# The density of states near the Fermi level, degree of spin polarisation near the Fermi level and net spin moment per atom of crystals of three elements

The table lists the density of states near the Fermi level, degree of spin polarisation near the Fermi level and net spin moment per atom of 6 crystals of three elements. All values were calculated with vdW-DF-cx in SIESTA. These calculations start from structures relaxed with rev-vdW-DF2.

```
crystal          DOS within 0.2 eV of the Fermi level (states/eV per atom)  degree of spin polarisation (%)  net moment per atom (μB)
ReMoS4 (P-6m2)                                                         0.6                               20                     0.078
VMoTe4 (P-6m2)                                                         0.2                               30                     0.151
CrTeSe (P3m1)                                                          0.5                               53                     0.790
CrMoTe4 (P-6m2)                                                        0.4                               78                     0.341
FeNiI4 (C2/m)                                                          0.9                               85                     0.996
FeNiBr4 (C2/m)                                                         0.8                              100                     1.000
```

The net spin moment per atom of FeNiBr4 is 1.000 μB, the largest in the table. The net spin moment per atom of ReMoS4 is 0.078 μB, the smallest. Crystals with a higher degree of spin polarisation near the Fermi level mostly have a larger net spin moment per atom as well. There are exceptions.

CrMoTe4 does not fit the pattern when set beside CrTeSe. Its degree of spin polarisation near the Fermi level is higher (78 % against 53 %). Its net spin moment per atom is smaller (0.341 μB against 0.790 μB). Among the crystals, 3 contain molybdenum. Their mean net spin moment per atom is 0.190 μB, against 0.929 μB for the rest.